Computed mean nearest-neighbour distance and surface energy across films that contain tellurium

The mean nearest-neighbour distance and surface energy of 8 films that contain tellurium were computed in MACE 0.3.16 at the MACE-MPA-0 level and are listed here.

| crystal | crystal structure | film | mean nearest-neighbour distance (Å) | surface energy (J/m²) |
|---|---|---|---|---|
| FeTe(11-20) | NiAs type | 4.0 Å | 2.583 | 0.243 |
| HgTe(110) | zinc blende | 11.5 Å | 2.827 | 0.101 |
| TeO2(010) | P2_12_12_1 | 7.7 Å | 1.887 | 0.310 |
| GeSnTe2(110) | P4/mmm | 9.1 Å | 3.013 | 0.212 |
| GaIn2Te3(100) | C2/m | 12.8 Å | 2.929 | 0.138 |
| CoTe2(001) | Pnnm | 5.9 Å | 2.448 | 0.579 |
| PbTe(001) | rock salt | 19.7 Å | 3.137 | 0.147 |
| Mg3Te2Se(10-10) | P6_3mc | 11.7 Å | 2.669 | 0.279 |

The mean nearest-neighbour distance ranges from 1.887 Å for TeO2(010) to 3.137 Å for PbTe(001). Where the surface energy is higher, the mean nearest-neighbour distance is usually smaller. Compare GeSnTe2(110) with HgTe(110): the surface energy is 0.212 J/m² against 0.101 J/m², while the mean nearest-neighbour distance is 3.013 Å against 2.827 Å, so GeSnTe2(110) has the larger mean nearest-neighbour distance despite the higher surface energy.